For 9 crystals that contain zinc, the volume per atom, formation energy and density were calculated with SevenNet-0 using SevenNet, and the results are given below. The mean atomic mass required no calculation. It was determined from the formula of each crystal.

\begin{tabular}{lrrrrr}
\hline
crystal & structure & volume per atom (Å³) & formation energy (eV/atom) & mean atomic mass (u) & density (g/cm³) \\
\hline
MgZnO2 & I4\_1/amd & 9.900 & -2.044 & 30.4 & 5.10 \\
CaZn2O3 & P3m1 & 14.192 & -1.864 & 36.5 & 4.27 \\
MgZn3S4 & R3m & 20.916 & -0.956 & 43.6 & 3.46 \\
Zn2CdO3 & Cm & 13.875 & -1.285 & 48.5 & 5.81 \\
ZnCu2GeS4 & I-42m & 19.063 & -0.460 & 49.2 & 4.28 \\
Cu2ZnSnS4 & I-4 & 20.373 & -0.466 & 54.9 & 4.48 \\
Li4Mg2ZnCdAg8 & P2/m & 17.306 & -0.217 & 69.8 & 6.70 \\
Zn2GeSnAs4 & Ama2 & 25.032 & -0.162 & 77.7 & 5.16 \\
Nb2ZnSe6 & P4\_2/mnm & 24.365 & -0.507 & 80.6 & 5.49 \\
\hline
\end{tabular}

As a tendency, the mean atomic mass was higher for crystals with a higher formation energy. One exception was ZnCu2GeS4: its formation energy was higher than that of Nb2ZnSe6 (-0.460 eV/atom against -0.507 eV/atom), yet its mean atomic mass was lower (49.2 u against 80.6 u). At -0.162 eV/atom, Zn2GeSnAs4 showed the highest formation energy of the table. MgZnO2 showed the lowest formation energy, at -2.044 eV/atom.

It was not shown by calculations of this kind that all of these crystals can be made, and some exist only on paper.